Crystals of four elements and their band gap and effective electron mass

For 19 crystals of four elements we compute the band gap and effective electron mass with PBE+rVV10L, using VASP 6.6.1, and collect the results in the table below. We take the crystal structures from relaxations carried out beforehand with PBEsol.

```
crystal,structure,band gap (eV),electron mass (mₑ)
Y2TaNbO8,C2,3.62,3.25
La2YScO6,P4/mmm,1.87,0.94
Lu2ScAlO6,I4/m,3.62,0.92
NaLiI2O6,Pc,2.24,0.83
Li2ZrTeO6,R3,2.93,0.80
NaCuI2O6,Pc,1.15,0.69
Na2ScAuF6,Fm-3m,0.76,0.60
KNaMgF4,I4mm,6.07,0.57
LaLu2AlO6,I4/m,1.96,0.34
In2SiGeO7,Cm,2.45,0.29
LaNbPb2O6,Fm-3m,1.62,0.28
SrCaSn2O6,P4/mmm,1.62,0.21
MgInS2I,P2/m,1.01,0.18
BeCdSeS,R3m,1.11,0.16
BeCd5Se3S3,P3m1,0.65,0.11
Mg3ZnCd4Te8,I-4m2,1.25,0.11
MgCd5Se3S3,P3m1,0.74,0.10
ZnCd5Se3S3,P3m1,0.62,0.09
MgZn3Cd4Te8,I-4m2,0.98,0.08
```

On the whole, the band gap grows with the effective electron mass, although the trend admits exceptions. Compare La2YScO6 with KNaMgF4. The effective electron mass of La2YScO6 is larger (0.94 mₑ against 0.57 mₑ), while its band gap is smaller (1.87 eV against 6.07 eV). If we separate the 6 crystals that contain cadmium from the rest, their mean effective electron mass is 0.11 mₑ, against 0.76 mₑ for the remainder.